### A table of crystals that contain antimony with their Debye temperature, band gap and estimated Vickers hardness

Calculations with PBEsol in VASP supply the Debye temperature, band gap and estimated Vickers hardness of 7 crystals that contain antimony, and these values make up the table below.

```
crystal             elastic Debye temperature (K)  band gap (eV)  estimated Vickers hardness (GPa)
GaBSbP (P3m1)                              440.99          0.564                               9.8
Al6Sb2AsP3 (P3m1)                          384.72          0.169                               5.6
Al6Sb2As3P (P31m)                          348.19          1.021                               5.2
Ga2SbP (I-42d)                             325.49          0.794                               6.2
GaIn5SbP5 (P3m1)                           276.10          0.000                               4.5
In4SbN3 (P-43m)                            237.40          0.000                               3.6
AlIn5Sb3As3 (P3m1)                         220.87          0.000                               3.5
```

For the 3 crystals that contain indium, the mean band gap amounts to 0.000 eV, compared with 0.637 eV for the remainder of the table. A larger band gap is generally accompanied by a higher estimated Vickers hardness in this table. The tendency does not hold in every case. Compare Al6Sb2As3P and GaBSbP: the former has the larger band gap (1.021 eV against 0.564 eV), but its estimated Vickers hardness is lower (5.2 GPa against 9.8 GPa).

Measured band gaps are usually larger than those calculated with PBEsol.